Calculated density and Young's modulus: crystals that contain sulfur

Each row is one of 10 crystals that contain sulfur, with its density and Young's modulus as calculated with PET-OMat-S in UPET 0.3.1. Some of these crystals exist only on paper, and calculations of this kind cannot tell whether all of them can be made.

```
crystal      structure  density (g/cm³)  Young's modulus (GPa)
Mg2ZnCdS4           Pm            3.189                   57.1
LiTi4CuS8        F-43m            3.363                   76.6
Zn3Cd2Te2S3        R3m            4.895                   51.5
Zn5HgS6           P3m1            4.692                   79.4
Sr3Ir2S7          C2/m            5.453                   41.8
AlS          rock salt            2.775                   51.8
GaAgHg2SeS3         Cm            6.168                   46.6
Ga2Cu2SeS3          C2            4.603                   86.7
Zn2Cd6Se5S3         Cm            5.003                   48.0
AgSbS2             R3m            5.042                   28.2
```

On the whole, Young's modulus and density pull in opposite directions, in the sense that crystals whose Young's modulus is higher mostly have a lower density. Not every pair fits. With 79.4 GPa, Zn5HgS6 has a higher Young's modulus than AlS (51.8 GPa), and still its density of 4.692 g/cm³ is higher than that of AlS, 2.775 g/cm³. Next, GaAgHg2SeS3 and AgSbS2 give us one more exception. Even though GaAgHg2SeS3 has the higher Young's modulus (46.6 GPa, compared with 28.2 GPa for AgSbS2), the density of GaAgHg2SeS3 is higher, at 6.168 g/cm³ against 5.042 g/cm³.